Calculated quantities: Fermi velocity and lattice parameter a. Set: 8 crystals of space group Pmmm that contain ruthenium. Method: PBEsol. Program: GPAW 26.7.0.

| crystal | mean Fermi velocity (×10⁵ m/s) | a (Å) |
|---|---|---|
| CoNiPtRu | 2.72 | 3.55 |
| Fe2PdRu | 2.88 | 2.63 |
| NbCoNiRu | 3.02 | 3.66 |
| NiCuRu2 | 3.35 | 2.56 |
| InCuAgRu | 3.36 | 3.75 |
| TiCoRuMo | 3.68 | 3.46 |
| NiRu3 | 3.79 | 2.64 |
| NbCoRuMo | 4.44 | 3.70 |

Lattice parameter a ranges from 2.56 Å for NiCuRu2 to 3.75 Å for InCuAgRu. From these data, no systematic connection between lattice parameter a and Fermi velocity can be stated. Averaged over the 4 crystals that contain cobalt, the lattice parameter a is 3.59 Å. Averaged over the rest, it is 2.90 Å.